Crystals that contain tellurium: band gaps

We calculated band gaps for 9 crystals that contain tellurium with PBE+D3(BJ), using SIESTA 5.4.2, and put the results in the table below. The atomic positions and cells were relaxed with PBE first. The mean atomic mass follows directly from the chemical formula, so no calculation was needed for it.

| crystal | mean atomic mass (u) | band gap (eV) |
|---|---|---|
| Mg4CdTeS4 (R3m) | 46.55 | 0.693 |
| Mg2Zn2TeS3 (Pmm2) | 50.39 | 1.164 |
| Zn4CdTeS4 (R3m) | 62.98 | 0.286 |
| Ga2TeS2 (I4_1md) | 66.23 | 2.072 |
| Mg2Zn2TeSe3 (Fmm2) | 67.99 | 1.696 |
| BeCdTeSe (P3m1) | 82.00 | 1.384 |
| LiInTe2 (P3m1) | 94.24 | 0.000 |
| ZnCdTe2 (R3m) | 108.25 | 0.758 |
| ZnCd2Te3 (I-4m2) | 112.17 | 0.809 |

If you try to line up mean atomic mass against band gap here, no pattern really shows up. Keep in mind that some of these crystals exist only on paper, and calculations of this kind can't say whether every one of them can be made.